We calculate the ionisation energy and electron affinity of 10 films that contain niobium with PBEsol, using SIESTA, and collect the results in the table below. You start from structures that were already relaxed with PBE.

\begin{tabular}{lrrrr}
\hline
crystal & crystal structure & film & ionisation energy (eV) & electron affinity (eV) \\
\hline
NbGaC2(10-10) & P6\_3mc & 5.9 Å & 3.32 & 3.0 \\
LuNbO4(001) & P2\_1 & 10.7 Å & 3.70 & 0.9 \\
Nb2AsP(010) & Pc & 14.5 Å & 4.04 & 4.0 \\
NbVO4(100) & Imm2 & 4.0 Å & 4.14 & 4.0 \\
TaNbAsP(010) & Imm2 & 3.4 Å & 4.86 & 4.7 \\
TaNbO5(010) & Cm & 7.7 Å & 6.32 & 4.0 \\
Li2TaNbO6(11-20) & R-3 & 7.8 Å & 6.80 & 4.2 \\
Sc2TaNbO8(010) & Cmmm & 10.4 Å & 6.98 & 5.1 \\
MgNb2O6(100) & P-42\_1m & 9.5 Å & 7.52 & 4.6 \\
NbBO4(110) & I4\_1/amd & 6.7 Å & 7.72 & 5.1 \\
\hline
\end{tabular}

Of all entries, NbBO4(110) shows the highest ionisation energy (7.72 eV) and NbGaC2(10-10) the lowest (3.32 eV). You can see a tendency for the electron affinity to be larger where the ionisation energy is higher.

Li2TaNbO6(11-20) and TaNbAsP(010) go against the tendency. The ionisation energy of Li2TaNbO6(11-20) is higher (6.80 eV, compared with 4.86 eV), and still its electron affinity is smaller: 4.2 eV compared with 4.7 eV. Split the table into the 7 crystals that contain oxygen and the rest. The mean ionisation energy is 6.17 eV in the first group and 4.07 eV in the second.